### Sheets that contain tin compared by effective hole mass and minimum direct gap

Calculations with PBE, run in VASP 6.6.1, provide the effective hole mass and minimum direct gap of the 7 sheets that contain tin in the table below.

```
crystal    hole mass (mₑ)  minimum direct gap (eV)
SnPb5O6              6.55                      2.2
SnSe2                0.37                      1.1
PtSnS4               0.49                      1.8
LaSnSbTe4            0.29                      0.7
YSnSbTe4             0.23                      0.6
ScSnSbTe4            0.20                      0.6
ZrTiSnS6             0.27                      0.9
```

When we move to crystals whose effective hole mass is larger, the minimum direct gap mostly becomes larger too. Compare LaSnSbTe4 with ZrTiSnS6: the effective hole mass is 0.29 mₑ for LaSnSbTe4 and 0.27 mₑ for ZrTiSnS6, while the minimum direct gap is 0.7 eV and 0.9 eV. So the crystal with the larger effective hole mass here has the smaller minimum direct gap. Splitting the table, we find a mean minimum direct gap of 0.6 eV for the 3 crystals that contain tellurium and of 1.5 eV for all others.